**Calculated formation energy, net spin moment per atom, magnetocrystalline anisotropy per volume and mean nearest-neighbour distance for crystals that contain iron**

7 crystals that contain iron with their formation energy, net spin moment per atom, magnetocrystalline anisotropy per volume and mean nearest-neighbour distance, calculated with LDA in the unnamed plane-wave code.

| crystal | formation energy (eV/atom) | net moment per atom (μB) | magnetic anisotropy per volume, positive for an easy axis (MJ/m³) | mean nearest-neighbour distance (Å) |
|---|---|---|---|---|
| FeCu3S4 (P-43m) | -0.3756 | 0.38 | 0.00 | 2.2032 |
| FeCu3Se2S2 (Cmm2) | -0.2837 | 0.38 | 0.91 | 2.2345 |
| FeCu3Se2S2 (P-42m) | -0.2751 | 0.38 | -0.13 | 2.2574 |
| FeCu3Se4 (P-43m) | -0.1808 | 0.38 | 0.00 | 2.3308 |
| AlFe7 (I4/mmm) | -0.1099 | 1.54 | -0.16 | 2.3735 |
| Mn4FeCo3 (P4/mmm) | 0.1179 | 1.82 | -0.13 | 2.3909 |
| Al3Fe5 (Cmmm) | -0.3411 | 0.39 | -0.20 | 2.3929 |

- FeCu3Se2S2 (Cmm2) tops the table in magnetocrystalline anisotropy per volume with 0.91 MJ/m³, and Al3Fe5 comes last with -0.20 MJ/m³.
- Mostly, a crystal with a larger mean nearest-neighbour distance has a lower magnetocrystalline anisotropy per volume.
- For FeCu3Se2S2 (Cmm2) the mean nearest-neighbour distance is larger than for FeCu3S4 (2.2345 Å, 2.2032 Å), but the magnetocrystalline anisotropy per volume is higher (0.91 MJ/m³, 0.00 MJ/m³).